This entry records the densities of states near the Fermi level of 10 crystals of space group Pmn2_1. The values came from PBE calculations run in GPAW. Before these runs, the structures had been relaxed using PBEsol. Unlike the other columns, the mean atomic mass followed directly from the formula.

```
crystal	DOS within 0.2 eV of the Fermi level (states/eV per atom)	mean atomic mass (u)
TiAl2Ni	0.72	40.13
LaTiSi2	0.68	60.74
TaSeO	0.56	91.97
TiNiSi2	0.36	40.68
Al2NiPt	0.35	76.93
ZrTiSi2	0.29	48.82
Ni2SiGe	0.29	54.53
CuAg2Sn	0.27	99.50
GaPt2Sb	0.26	145.41
PdPtSiGe	0.25	100.55
```

A higher density of states near the Fermi level tended to go with a lower mean atomic mass in this table. TaSeO and ZrTiSi2 were one exception. Although TaSeO had the higher density of states near the Fermi level (0.56 states/eV per atom, against 0.29 states/eV per atom for ZrTiSi2), its mean atomic mass of 91.97 u was higher than the 48.82 u of ZrTiSi2. The comparison of LaTiSi2 with TiNiSi2 likewise gave an exception. With 0.68 states/eV per atom, LaTiSi2 had the higher density of states near the Fermi level (0.36 states/eV per atom for TiNiSi2), but its mean atomic mass (60.74 u) was higher than that of TiNiSi2 (40.68 u). Mean density of states near the Fermi level: 0.51 states/eV per atom for the 4 crystals that contain titanium, 0.33 states/eV per atom for the others. The density of states near the Fermi level ranged from 0.25 states/eV per atom for PdPtSiGe up to 0.72 states/eV per atom for TiAl2Ni.